Crystals of space group R-3m and their shear modulus and formation energy

The table below lists shear modulus and formation energy for 6 crystals of space group R-3m. All values were calculated with PBE+D3(BJ) in VASP 6.6.1.

| crystal | shear modulus (GPa) | formation energy (eV/atom) |
|---|---|---|
| As2Te2Se | 30 | −0.0702 |
| CdBr2 | 9 | −1.0669 |
| GaS | 22 | −0.7171 |
| CdCl2 | 10 | −1.1846 |
| CdI2 | 9 | −0.8605 |
| Bi2Te2Se | 23 | −0.3048 |

The mean shear modulus is 9 GPa for the 3 crystals that contain cadmium. It is 25 GPa for all others. Crystals with a higher formation energy mostly have a higher shear modulus as well. It is a tendency, not a strict rule. CdI2 is one case that doesn't fit. Its formation energy of −0.8605 eV/atom is higher than the −1.1846 eV/atom of CdCl2. Its shear modulus of 9 GPa is lower than the 10 GPa of CdCl2.